Calculations with MACE-MPA-0, carried out in MACE 0.3.16, yielded the substitution energy and distance to the site's neighbours of the 9 point defects in crystals that contain oxygen shown in the table.

```
crystal	crystal structure	defect	substitution energy (eV)	mean distance to neighbours (Å)
Li2TaNbO6	R3	Pd-doped, cell of 40 atoms	5.202	2.33
TiSiO4	Cmmm	Cl-doped, cell of 24 atoms	4.252	2.22
Cu7AgO4	P2/m	N-doped, cell of 24 atoms	2.708	1.83
MgZnO2	P3m1	Cu-doped, cell of 36 atoms	2.161	2.03
K2BiSbO6	R3	Ru-doped, cell of 40 atoms	2.094	1.96
Mg2Pd3O8	P6_3mc	Au-doped, cell of 26 atoms	1.786	2.19
Li16Nb2N8O	R-3	S-doped, cell of 27 atoms	-0.043	2.38
LaMg2TaO6	R-3	Y-doped, cell of 40 atoms	-0.289	2.32
Si2GeO6	C2	Al-doped, cell of 36 atoms	-2.278	1.76
```

The highest substitution energy in the table is found for Pd-doped Li2TaNbO6 (5.202 eV), the lowest for Al-doped Si2GeO6 (-2.278 eV). The distance to the site's neighbours and the substitution energy vary largely independently of each other in the table. Only neutral defects are considered, and the exchange of atoms is taken to be with the pure elements.